In this exercise we look at 16 titanium-doped crystals that contain carbon. Their substitution energy, change in volume per atom, distance to the site's neighbours and density of states near the Fermi level were calculated with PBE, using VASP, and are listed in the table.

| crystal | crystal structure | defect | substitution energy (eV) | change in volume (%) | mean distance to neighbours (Å) | DOS within 0.4 eV of the Fermi level (states/eV per atom) |
|---|---|---|---|---|---|---|
| HfC | rock salt | Ti-doped, cell of 32 atoms | 0.6 | −1.044 | 2.280 | 0.1 |
| HfNb3C4 | R-3m | Ti-doped, cell of 32 atoms | 0.3 | −1.097 | 2.242 | 0.3 |
| ZrHfC2 | R-3m | Ti-doped, cell of 28 atoms | 0.6 | −1.180 | 2.281 | 0.2 |
| HfNbC2 | Pmmm | Ti-doped, +0.8% biaxial strain in the (100) plane, cell of 32 atoms | 0.3 | −0.569 | 2.248 | 0.3 |
| TaVC2 | R-3m | Ti-doped, cell of 28 atoms | −0.8 | −0.821 | 2.177 | 0.4 |
| ZrHf2BC2 | P3m1 | Ti-doped, cell of 24 atoms | 0.4 | −1.707 | 2.312 | 0.3 |
| YB2C2 | P4/mbm | Ti-doped, cell of 40 atoms | 2.0 | −2.124 | 2.651 | 0.2 |
| HfNbCN | R3m | Ti-doped, cell of 28 atoms | −0.9 | −0.592 | 2.221 | 0.3 |
| TaNb2C3 | P-3m1 | Ti-doped, cell of 24 atoms | −0.8 | −0.728 | 2.217 | 0.4 |
| Hf3TaC2N2 | R-3m | Ti-doped, cell of 32 atoms | 0.2 | −0.929 | 2.245 | 0.3 |
| NbW2CN2 | P3m1 | Ti-doped, cell of 24 atoms | −1.0 | −0.763 | 2.258 | 0.2 |
| Zr2HfCN2 | I4mm | Ti-doped, cell of 30 atoms | 0.5 | −0.878 | 2.284 | 0.3 |
| TaSiC2 | P3m1 | Ti-doped, +1.5% biaxial strain in the (0001) plane, cell of 32 atoms | −0.7 | −0.406 | 2.073 | 0.2 |
| ZrHfCN | P4/mmm | Ti-doped, cell of 32 atoms | 0.6 | −0.820 | 2.301 | 0.2 |
| YC2 | Immm | Ti-doped, +1% biaxial strain in the (100) plane, cell of 24 atoms | 2.0 | −2.059 | 2.516 | 0.3 |
| ZrHf2C3 | P-3m1 | Ti-doped, cell of 24 atoms | 0.5 | −1.715 | 2.287 | 0.1 |

For the 4 crystals that contain tantalum, the substitution energy averages −0.5 eV. The other crystals average 0.5 eV. In most cases, a crystal with a higher substitution energy also has a larger distance to the site's neighbours. Compare Ti-doped HfC with Ti-doped ZrHf2BC2. The substitution energy of Ti-doped HfC is higher (0.6 eV against 0.4 eV), while its distance to the site's neighbours is smaller (2.280 Å against 2.312 Å).

All defects here are neutral. Their energies refer to atoms exchanged with the pure elements.